# Minimum optical phonon frequency and density of crystals of three elements

What this table holds is the minimum optical phonon frequency and density of 10 crystals of three elements. None of it is measured: every value comes from PBEsol calculations run in VASP 6.6.1.

| crystal | min. optical phonon at Γ (cm⁻¹) | density (g/cm³) |
|---|---|---|
| ZrPb2O6 (P-3m1) | 78.56 | 9.196 |
| Mn2Al3Co (P4/mmm) | 158.12 | 5.646 |
| Zn5Te3Se2 (I-4m2) | 42.21 | 5.613 |
| Zr2ZnPd (Heusler) | 78.72 | 8.116 |
| Ti3SnO8 (Cmmm) | −38.02 | 4.990 |
| LuScO3 (P2_1/m) | 82.30 | 7.545 |
| MgAl2O4 (spinel) | 254.41 | 3.549 |
| ZnSnO3 (R3c) | 110.04 | 6.811 |
| BeGaPt2 (Heusler) | 96.24 | 14.838 |
| CaAu2Si2 (I4/mmm) | 55.60 | 8.790 |

If you try to line up the densities against the minimum optical phonon frequencies, no clear pattern comes out for these crystals. If you run down the column, BeGaPt2 has the highest density at 14.838 g/cm³, and MgAl2O4 has the lowest at 3.549 g/cm³.

Keep in mind that the table lists imaginary frequencies as negative ones. Whenever one appears, the structure is unstable in the form we gave it.